# Computed defect formation energy and maximum shift of a host atom of selected point defects in crystals that contain silicon

This entry collects calculated values of the defect formation energy and maximum shift of a host atom for 18 point defects in crystals that contain silicon. All calculations were carried out in CP2K at the PBEsol level.

| crystal | crystal structure | defect | defect formation energy (eV) | max. shift of a host atom (Å) |
|---|---|---|---|---|
| SiC | P6_3mc | Si vacancy (site 1 of 2), cell of 31 atoms | 6.79 | 0.30 |
| Hf2SiGeO8 | I-4 | O vacancy (next to 1 Ge), cell of 23 atoms | 3.77 | 0.37 |
| Si2GeSn | P3m1 | Sn-on-Si antisite (next to 3 Ge and 1 Si), cell of 32 atoms | 0.16 | 0.17 |
| Si | Ia-3 | O interstitial, cell of 33 atoms | -3.02 | 0.42 |
| Si3Ge5Sn2 | R3m | Sn vacancy (site 1 of 2), cell of 29 atoms | 0.72 | 2.16 |
| SiO2 | P3_221 | O vacancy, cell of 26 atoms | 5.22 | 0.41 |
| SiGe7 | P3m1 | Si vacancy, cell of 31 atoms | 2.11 | 0.60 |
| Si2Ge7Sn | R3m | Sn vacancy, cell of 39 atoms | 1.49 | 0.67 |
| Si3Ge | Imm2 | H interstitial, +1% biaxial strain in the (010) plane, cell of 33 atoms | 1.24 | 0.44 |
| Si2Ge3C | P3m1 | Si-on-Ge antisite (next to 1 C), cell of 54 atoms | -0.48 | 0.07 |
| Ni3RuSi8 | Pm-3m | Ni vacancy, cell of 23 atoms | 2.42 | 0.29 |
| Si5Ge7 | R3 | Si vacancy (site 3 of 5), cell of 23 atoms | 2.42 | 0.40 |
| SiGeO4 | C222_1 | Ge interstitial, cell of 25 atoms | 2.77 | 0.87 |
| BaSi2 | P4_332 | K interstitial, cell of 25 atoms | 4.43 | 0.58 |
| Si3Ge2Sn | Imm2 | Ge vacancy (next to 2 Ge and 2 Sn), cell of 29 atoms | 1.25 | 0.51 |
| Si2GeC | P3m1 | Si vacancy (4-fold site), cell of 35 atoms | -1.63 | 0.44 |
| Si3GeO8 | P1 | Ge-on-Si antisite (site 2 of 3), cell of 24 atoms | 3.82 | 0.52 |
| SrSiO3 | cubic perovskite | Sr vacancy, cell of 39 atoms | 8.51 | 0.08 |

The values of the maximum shift of a host atom and of the defect formation energy appear largely unrelated in the present selection. The energies listed apply to neutral defects, where atoms are exchanged with the pure elements.